Below are calculated mean nearest-neighbour distance and density for 6 crystals that contain fluorine. Method: SevenNet-0, program: SevenNet 0.13.0. No calculation is behind the mean atomic mass. It is read off the formula.

```
crystal            mean nearest-neighbour distance (Å)  density (g/cm³)  mean atomic mass (u)
Ca3MgOF6 (Pmn2_1)                               2.1493              3.0                    25
GaF3 (ReO3 type)                                1.9090              3.8                    32
Rb2IrF6 (P-3m1)                                 2.2123              5.0                    53
Cs2GaAgF6 (Fm-3m)                               2.2519              5.1                    56
Ti2Pb2P3F3 (Pmmm)                               2.3398              6.2                    66
LuYO2F2 (R3m)                                   2.2897              7.1                    56
```

The largest mean nearest-neighbour distance belongs to Ti2Pb2P3F3 (2.3398 Å), the smallest to GaF3 (1.9090 Å). On the whole, mean atomic mass goes up with mean nearest-neighbour distance: where the mean nearest-neighbour distance is larger, the mean atomic mass tends to be higher too. This does not hold for Ca3MgOF6 and GaF3, though: the mean nearest-neighbour distance of Ca3MgOF6 is larger (2.1493 Å compared with 1.9090 Å), yet its mean atomic mass is lower than that of GaF3 (25 u compared with 32 u).